The table below collects the elastic constant C33, elastic constant C44, elastic constant C11 and bulk modulus of 18 crystals of space group R3m, all of them calculated with GFN1-xTB in tblite 0.8.0.

| crystal | C33 (GPa) | C44 (GPa) | C11 (GPa) | bulk modulus (GPa) |
|---|---|---|---|---|
| Al4InP5 | 132.8 | 29.10 | 117.43 | 69 |
| GeSn9 | 88.6 | 16.84 | 86.54 | 59 |
| Si3Sn5 | 96.4 | 17.18 | 91.92 | 62 |
| MgGa4CdO8 | 145.2 | 26.76 | 161.42 | 98 |
| Al3GaIn3P7 | 130.4 | 26.43 | 109.73 | 69 |
| Ga2In3P5 | 132.9 | 27.01 | 112.17 | 70 |
| Ga4InAs5 | 107.9 | 22.09 | 95.52 | 58 |
| Si3Ge5Sn2 | 126.3 | 25.64 | 112.05 | 68 |
| HfSi4C5 | 344.2 | 6.21 | 330.50 | 171 |
| Si5Sn3 | 128.3 | 22.36 | 98.36 | 66 |
| Ga7As2P5 | 125.8 | 31.66 | 118.44 | 66 |
| Si3Sn7 | 101.0 | 17.76 | 89.71 | 61 |
| Al3Ga2As3P2 | 124.3 | 28.02 | 115.98 | 65 |
| Al2GaIn2P5 | 129.1 | 27.39 | 116.20 | 70 |
| Al2In5As3P4 | 106.6 | 16.66 | 90.18 | 61 |
| SiGe4Sn5 | 96.4 | 17.08 | 85.80 | 61 |
| Al3Ga2As2P3 | 127.1 | 29.59 | 119.30 | 66 |
| TaSi4C5 | 381.8 | 69.48 | 339.86 | 184 |

The bulk moduli range from 58 GPa for Ga4InAs5 up to 184 GPa for TaSi4C5. Comparing the elastic constant C33 with the bulk modulus, one finds that the two mostly rise together, a higher elastic constant C33 going with a higher bulk modulus in most of the table. Compare Ga4InAs5 and Si3Sn5. Although the elastic constant C33 of Ga4InAs5 is higher (107.9 GPa against 96.4 GPa), its bulk modulus (58 GPa) is lower than the 62 GPa of Si3Sn5.